Crystals of three elements: mean nearest-neighbour distance and net spin moment per atom

I ran 6 crystals of three elements through VASP 6.6.1 at the optB88-vdW level. The table gives their mean nearest-neighbour distance and net spin moment per atom. The mean atomic mass is not a result of the runs. It comes from the formula.

| crystal | structure | mean nearest-neighbour distance (Å) | mean atomic mass (u) | net moment per atom (μB) |
|---|---|---|---|---|
| MgCo3O4 | P4/mmm | 2.0831 | 33.14 | 0.9 |
| MgCu3O4 | P4/mmm | 2.1096 | 34.87 | 0.1 |
| NbCrN2 | P-6m2 | 2.1198 | 43.23 | 0.2 |
| SrCrO2 | P4/mmm | 2.1370 | 42.90 | 0.8 |
| Mn3AlIr4 | Im-3m | 2.6264 | 120.08 | 1.5 |
| Mn3AlPt4 | Im-3m | 2.6928 | 121.51 | 1.6 |

Of all these crystals, Mn3AlPt4 has the largest net spin moment per atom and MgCu3O4 the smallest. The values are 1.6 μB and 0.1 μB. If you sort by net spin moment per atom, the mean nearest-neighbour distance mostly rises along with it. A larger net spin moment per atom tends to mean a larger mean nearest-neighbour distance. It doesn't hold for every pair. MgCo3O4 has a net spin moment per atom of 0.9 μB and NbCrN2 one of 0.2 μB. Still, the mean nearest-neighbour distance of MgCo3O4 (2.0831 Å) is smaller than that of NbCrN2 (2.1198 Å).